### Overview of the minimum optical phonon frequency, maximum zone-centre phonon frequency without LO shift and lattice parameter c of crystals of space group P4mm that contain nitrogen

I computed the minimum optical phonon frequency, maximum zone-centre phonon frequency without LO shift and lattice parameter c of 8 crystals of space group P4mm that contain nitrogen at the PBEsol level with the unnamed code, and the table below summarizes the values.

| crystal | min. optical phonon at Γ (cm⁻¹) | max. phonon at Γ, no LO shift (cm⁻¹) | c (Å) |
|---|---|---|---|
| Hf2TaWN2 | 69.52 | 529 | 9.279 |
| HfTaNb2N4 | 66.04 | 587 | 8.945 |
| ZrTi2TaN4 | 125.90 | 618 | 8.685 |
| ZrTiMo2N4 | -133.33 | 625 | 8.855 |
| Nb2Si2CN | 146.14 | 638 | 6.960 |
| Ti3VCN3 | 185.54 | 657 | 8.373 |
| TiNbCN | 142.66 | 688 | 8.667 |
| HfSi3CN3 | -123.66 | 860 | 9.380 |

There is a general tendency for the lattice parameter c to be smaller when the minimum optical phonon frequency is higher. For Hf2TaWN2 and ZrTiMo2N4, the trend is reversed: Hf2TaWN2 has the higher minimum optical phonon frequency of the two (69.52 cm⁻¹ and -133.33 cm⁻¹), but the lattice parameter c of Hf2TaWN2 (9.279 Å) is larger than that of ZrTiMo2N4 (8.855 Å). I obtain the largest lattice parameter c for HfSi3CN3, with 9.380 Å, and the smallest for Nb2Si2CN, with 6.960 Å. The 3 crystals that contain hafnium have a mean lattice parameter c of 9.201 Å, compared with 8.308 Å for the others. Following common practice, I report imaginary phonon frequencies as negative numbers in the table. Any such value indicates that the structure is not stable in this form. Some of the crystals considered here exist only on paper, and these calculations do not establish whether they can be made.